Crystals that contain arsenic: minimum direct gaps

Below you will find 12 crystals that contain arsenic, together with their minimum direct gaps. These numbers were calculated using VASP 6.6.1 and G0W0@PBE. Note for beginners: the structures were not relaxed with the same method. That step was done beforehand with PBEsol. Unlike the other columns, the mean atomic mass is simply worked out from the formula of each crystal.

| crystal | minimum direct gap (eV) | mean atomic mass (u) |
|---|---|---|
| Ga2In2As3P (Pm) | 0.753 | 78.1 |
| KSnAs (P6_3mc) | 0.882 | 77.6 |
| Al2BAs3 (P3m1) | 1.053 | 48.3 |
| NaZnAs (P4/nmm) | 1.078 | 54.4 |
| BaLiAs (P-6m2) | 1.135 | 73.1 |
| BaLiAs (P6_3/mmc) | 1.398 | 73.1 |
| Mg3As2 (P-3m1) | 1.641 | 44.6 |
| Al3GaAs2P2 (Pm) | 2.057 | 45.3 |
| Li3As (P6/mmm) | 2.178 | 23.9 |
| TiCoAs (half-Heusler) | 2.377 | 60.6 |
| CaMg2As2 (P-3m1) | 2.463 | 47.7 |
| Li2NbAsO6 (R3) | 4.836 | 27.8 |

Broadly speaking, where the mean atomic mass is higher, the minimum direct gap is smaller. Compared with Al2BAs3, BaLiAs (P6_3/mmc) has the higher mean atomic mass (73.1 u against 48.3 u), yet its minimum direct gap of 1.398 eV is larger than the 1.053 eV of Al2BAs3. The minimum direct gap ranges from 0.753 eV for Ga2In2As3P up to 4.836 eV for Li2NbAsO6.